### Results for films that contain antimony: minimum direct gap and ionisation energy

For 11 films that contain antimony, the table gives the minimum direct gap and ionisation energy as calculated with r2SCAN+rVV10 in VASP 6.6.1. The geometries come from an earlier relaxation with PBEsol.

```
crystal	crystal structure	film	minimum direct gap (eV)	ionisation energy (eV)
In2SbP(11-20)	P3m1	8.7 Å	1.37	5.169
Ga5Sb4As(010)	Cm	4.3 Å	1.56	5.081
Sb4Te3Se3(110)	P-1	14.0 Å	0.51	4.987
GaInSbP(11-20)	P3m1	8.4 Å	1.27	5.037
K3Sb(0001)	P6_3/mmc	21.4 Å	0.82	2.429
Al2B3SbN6(11-20)	–	9 Å, Sb at the surface	3.60	5.178
Ga2In2SbAsP2(11-20)	–	8 Å, Sb at the surface	1.76	5.249
AlSb(110)	–	13 Å, Sb at the surface	1.46	5.084
AlIn2Sb2As(11-20)	P3m1	8.9 Å	1.21	5.061
Al3Sb2P(110)	–	13 Å, P at the surface	0.84	5.139
ZnSnSb2(110)	I-42d	4.4 Å	0.99	4.973
```

The minimum direct gap ranges from 0.51 eV for Sb4Te3Se3(110) to 3.60 eV for Al2B3SbN6(11-20). As a tendency, the minimum direct gap is larger in those crystals whose ionisation energy is higher. Compare Al3Sb2P(110) and GaInSbP(11-20): the first has the higher ionisation energy, 5.139 eV against 5.037 eV, but its minimum direct gap is smaller, 0.84 eV against 1.27 eV. Ga5Sb4As(010) and Al2B3SbN6(11-20) have nearly the same ionisation energy, 5.081 eV and 5.178 eV, but clearly different minimum direct gap: 1.56 eV against 3.60 eV.